**Overview of crystals of space group P-42_1m that contain oxygen with calculated minimum optical phonon frequency, lattice parameter a and Poisson's ratio**

This table gives calculated values, not measured ones: the minimum optical phonon frequency, lattice parameter a and Poisson's ratio of 8 crystals of space group P-42_1m that contain oxygen, obtained with PET-OMat-S in UPET.

\begin{tabular}{lrrr}
\hline
crystal & min. optical phonon at Γ (cm⁻¹) & a (Å) & Poisson's ratio \\
\hline
RuWO4 & 161.88 & 4.8466 & 0.31 \\
TaVO4 & 124.03 & 4.7308 & 0.32 \\
TiTaO4 & 111.71 & 4.7621 & 0.31 \\
TaNbO4 & 107.86 & 4.9302 & 0.35 \\
HfVO4 & 99.47 & 4.7053 & 0.29 \\
HfTaO4 & 87.80 & 4.8749 & 0.33 \\
NbVO4 & 85.91 & 4.7542 & 0.32 \\
Ta2VO6 & 74.99 & 4.8201 & 0.29 \\
\hline
\end{tabular}

The highest minimum optical phonon frequency belongs to RuWO4 (161.88 cm⁻¹), the lowest to Ta2VO6 (74.99 cm⁻¹). In this table, the Poisson's ratio and the minimum optical phonon frequency show no clear relation.